For 6 crystals that contain calcium, the table gives the density and mean nearest-neighbour distance as WC calculations in ABINIT yield them. The calculations play no part in the mean atomic mass, which the formula already gives.

\begin{tabular}{lrrrr}
\hline
crystal & structure & density (g/cm³) & mean nearest-neighbour distance (Å) & mean atomic mass (u) \\
\hline
CaF2 & fluorite & 3.264 & 2.3451 & 26 \\
Ca2MgO3 & P-3m1 & 3.482 & 2.2770 & 25 \\
Ca3BiP & Pm-3m & 3.895 & 2.8993 & 72 \\
Ca3BiAs & Pm-3m & 4.138 & 2.9526 & 81 \\
CaSiO3 & cubic perovskite & 4.256 & 1.9303 & 23 \\
Ca3BiN & Pm-3m & 5.007 & 2.6239 & 69 \\
\hline
\end{tabular}

The density ranges from 3.264 g/cm³ for CaF2 to 5.007 g/cm³ for Ca3BiN. Across the table, the density and the mean nearest-neighbour distance appear unrelated. The density shows no steady trend as one element descends its group: Ca3BiN 5.007 g/cm³, Ca3BiP 3.895 g/cm³, Ca3BiAs 4.138 g/cm³. The 3 crystals that contain bismuth have a mean density of 4.347 g/cm³, the others one of 3.667 g/cm³.